The following table presents calculated values of the maximum zone-centre phonon frequency without LO shift and electronic permittivity for 18 crystals of space group C2/m. The calculations were performed in VASP 6.6.1 with PBEsol.

```
crystal,"max. phonon at Γ, no LO shift (cm⁻¹)",electronic relative permittivity
K2BrCl,149.6,2.506
Na5Br2Cl3,187.7,2.720
Mg3CdF8,500.1,2.163
YAlInN3,627.2,8.306
ScAl2In3N6,629.6,8.071
ScAlInN3,661.1,8.151
Sr2BiSbO6,662.3,5.119
Ba2BiSbO6,663.0,5.473
Ca2BiSbO6,665.9,5.044
Li2CdSiO4,680.2,3.754
Mg2GeSnO6,689.3,4.080
ScAl5N6,751.5,6.084
Mg2SiGeO6,768.1,3.654
ZrO2,809.5,4.345
Si3SnO8,869.7,3.753
In2Ge2O7,972.9,3.940
ZnBeO2,1038.0,3.864
NaN3,2249.6,2.369
```

The highest electronic permittivity in the table belongs to YAlInN3, at 8.306, while the lowest is that of Mg3CdF8, at 2.163. Within this table, the electronic permittivity and the maximum zone-centre phonon frequency without LO shift show no clear relation to each other.